Survey of volume per atom, density of states near the Fermi level, formation energy and density across crystals that contain iridium

For 9 crystals that contain iridium, the volume per atom, density of states near the Fermi level, formation energy and density were calculated with LDA using SIESTA, and the results are collected in the table below.

```
crystal	structure	volume per atom (Å³)	DOS within 0.2 eV of the Fermi level (states/eV per atom)	formation energy (eV/atom)	density (g/cm³)
IrW	P4/mmm	14.5	0.42	-0.309	21.5
RhIr	R-3m	13.5	1.09	-0.023	18.1
Ir4SiGe3	Pm	14.9	0.53	-0.391	14.1
Fe2NiIr	P2/m	11.3	1.41	0.018	13.3
PdIrGe2	P2_1	14.7	0.54	-0.256	12.5
PdPt2IrSi4	Pm	14.4	0.22	-0.725	11.5
Al4NiIrRu2	R-3m	12.6	0.17	-0.812	9.2
TiIrO4	Cmmm	10.3	0.35	-2.318	8.2
NiIrSi4	P4/mmm	13.9	0.18	-0.503	7.2
```

Taken as a whole, the table suggests that a higher formation energy usually accompanies a higher density. IrW and Fe2NiIr illustrate an exception: the density of IrW (21.5 g/cm³) is higher than that of Fe2NiIr (13.3 g/cm³), but the formation energy of IrW (-0.309 eV/atom) is lower than that of Fe2NiIr (0.018 eV/atom). Ir4SiGe3 and PdIrGe2 also run against the tendency, in that the higher density belongs to Ir4SiGe3 (14.1 g/cm³, against 12.5 g/cm³ for PdIrGe2), while the formation energy of Ir4SiGe3, -0.391 eV/atom, is lower than the -0.256 eV/atom found for PdIrGe2. If the table is divided according to whether the crystals contain nickel, the 3 that do have a mean density of 9.9 g/cm³ and the rest 14.3 g/cm³.